## Table of defect formation energy and maximum gap near the Fermi level for point defects in crystals that contain phosphorus

The following data cover 12 point defects in crystals that contain phosphorus. Their defect formation energy and maximum gap near the Fermi level were calculated with PBEsol, using VASP.

| crystal | crystal structure | defect | defect formation energy (eV) | max. gap near the Fermi level (eV) |
|---|---|---|---|---|
| K2Be2AsP | P-6m2 | Be vacancy (next to 3 P), cell of 23 atoms | 2.084 | 0.236 |
| Ga8SbAs6P | Pmm2 | Sb-on-As antisite (site 2 of 3), cell of 32 atoms | 0.675 | 0.256 |
| Al2In3AsP4 | Cm | P vacancy (site 2 of 4), cell of 29 atoms | 2.730 | 0.300 |
| In4AsP3 | Amm2 | P-on-As antisite, cell of 32 atoms | -0.059 | 0.314 |
| Ga2AsP | P-4m2 | P vacancy, cell of 31 atoms | 3.453 | 0.449 |
| Ga3InAs2P2 | Pm | Ga-on-In antisite (next to 4 As), cell of 32 atoms | -0.386 | 0.526 |
| Al4Ga2As5P | P3m1 | Al vacancy (site 4 of 4), cell of 35 atoms | 3.859 | 0.591 |
| AlInAsP | R3m | As-on-In antisite, cell of 28 atoms | 1.726 | 0.672 |
| AlGa5As4P2 | Pm | P-on-As antisite (site 3 of 4), cell of 24 atoms | -0.201 | 0.972 |
| Al6InAs2P5 | Imm2 | P-on-As antisite (next to 2 Al and 2 In), cell of 28 atoms | -0.225 | 1.220 |
| GaAlP2 | R3m | Al-on-Ga antisite, cell of 28 atoms | -0.339 | 1.453 |
| Ca3P2O8 | R-3m | O vacancy (2-fold site), cell of 51 atoms | 4.773 | 4.181 |

No clear pattern links the defect formation energy to the maximum gap near the Fermi level in these data.

Only neutral defects are included, and their energies are stated relative to the pure elements as the source and sink of atoms.